# Calculated surface energy, mean nearest-neighbour distance and work function for films that contain strontium

I calculated the surface energy, mean nearest-neighbour distance and work function of 9 films that contain strontium with PBEsol, using Quantum ESPRESSO, and the table lists the results.

| crystal | crystal structure | film | surface energy (J/m²) | mean nearest-neighbour distance (Å) | work function (eV) |
|---|---|---|---|---|---|
| SrVN2(010) | P2_1/c | 3.7 Å | 1.0 | 2.04 | 1.677 |
| SrLi4N2(110) | I4_1/amd | 4.0 Å | 1.4 | 1.98 | 2.925 |
| Ba2SrSi6(11-20) | P-3m1 | 4.0 Å | 0.8 | 2.68 | 3.585 |
| SrFePdGe2(100) | I-4m2 | 8.5 Å | 1.2 | 2.54 | 3.901 |
| SrCaNi4As4(010) | C2/m | 4.1 Å | 0.9 | 2.39 | 4.011 |
| SrAu2As2(100) | P4/nmm | 9.0 Å | 0.7 | 2.72 | 4.277 |
| SrRuO3(001) | Pnma | 5.5 Å | 1.1 | 2.02 | 4.281 |
| SrCo2P2(101) | I4/mmm | 10.6 Å | 1.3 | 2.33 | 4.449 |
| SrB6(110) | Pm-3m | 14.7 Å | 3.1 | 1.88 | 4.960 |

On the whole, the mean nearest-neighbour distance is smaller where the surface energy is higher. The tendency does not hold for SrFePdGe2(100) and SrVN2(010): with 1.2 J/m² the surface energy of SrFePdGe2(100) is higher than the 1.0 J/m² of SrVN2(010), while the mean nearest-neighbour distance of SrFePdGe2(100), 2.54 Å, is larger than that of SrVN2(010), 2.04 Å.